# Bulk modulus, volume per atom, shear modulus and Poisson's ratio across crystals that contain tellurium

This table gives bulk modulus, volume per atom, shear modulus and Poisson's ratio for 18 crystals that contain tellurium. Calculations done in VASP 6.6.1 at the PBEsol level.

| crystal | bulk modulus (GPa) | volume per atom (Å³) | shear modulus (GPa) | Poisson's ratio |
|---|---|---|---|---|
| Cs2HgTe2 (Pbam) | 10.66 | 46.9 | 5 | 0.31 |
| Cs2TeBr5Cl (I4mm) | 11.26 | 35.1 | 6 | 0.26 |
| Hg4TeS3 (P-4m2) | 54.42 | 27.6 | 13 | 0.39 |
| MgCd2HgTe4 (I-4) | 40.10 | 34.1 | 13 | 0.35 |
| Cd3HgTe4 (P-43m) | 41.53 | 34.3 | 14 | 0.35 |
| BaTe2S (P-42_1m) | 29.46 | 31.4 | 14 | 0.30 |
| Mg4TeSe2S (I-42m) | 47.09 | 26.8 | 15 | 0.36 |
| Cd2TeS (R3m) | 48.68 | 29.3 | 15 | 0.36 |
| Cd4TeSeS2 (Amm2) | 52.94 | 27.8 | 15 | 0.37 |
| MgCd2TeS2 (P3m1) | 50.44 | 27.1 | 16 | 0.36 |
| BaSr3Te4 (Pm-3m) | 34.61 | 37.7 | 20 | 0.25 |
| Zn2HgTe2Se (I-4m2) | 51.25 | 28.1 | 20 | 0.32 |
| SrPbTe2 (P4/mmm) | 39.56 | 35.0 | 21 | 0.27 |
| Y2Tl2Te3S (Cm) | 36.28 | 30.9 | 22 | 0.25 |
| CaY2Te3Se (Pm) | 37.85 | 31.4 | 24 | 0.24 |
| Pb4Te2SeS (Pmmm) | 49.32 | 30.5 | 28 | 0.26 |
| Mg6Te4SeS (C2/m) | 55.25 | 23.4 | 36 | 0.23 |
| HfSiTe (P4/nmm) | 55.57 | 20.9 | 45 | 0.18 |

Trend: larger volume per atom, lower bulk modulus. It holds for most rows, not all. One case that does not fit: Cd3HgTe4 against Y2Tl2Te3S. The volume per atom of Cd3HgTe4 is larger (34.3 Å³ against 30.9 Å³). Its bulk modulus is higher (41.53 GPa against 36.28 GPa). Zn2HgTe2Se and Mg4TeSe2S are another exception. Zn2HgTe2Se has the larger volume per atom (28.1 Å³ against 26.8 Å³), but its bulk modulus is higher (51.25 GPa against 47.09 GPa). Similar volume per atom, different bulk modulus: Cs2TeBr5Cl (35.1 Å³, 11.26 GPa) and SrPbTe2 (35.0 Å³, 39.56 GPa). The volume per atom of Cs2HgTe2 is the largest here, 46.9 Å³. That of HfSiTe is the smallest, 20.9 Å³. The 9 crystals that contain sulfur average 28.3 Å³ in volume per atom. The others average 33.7 Å³.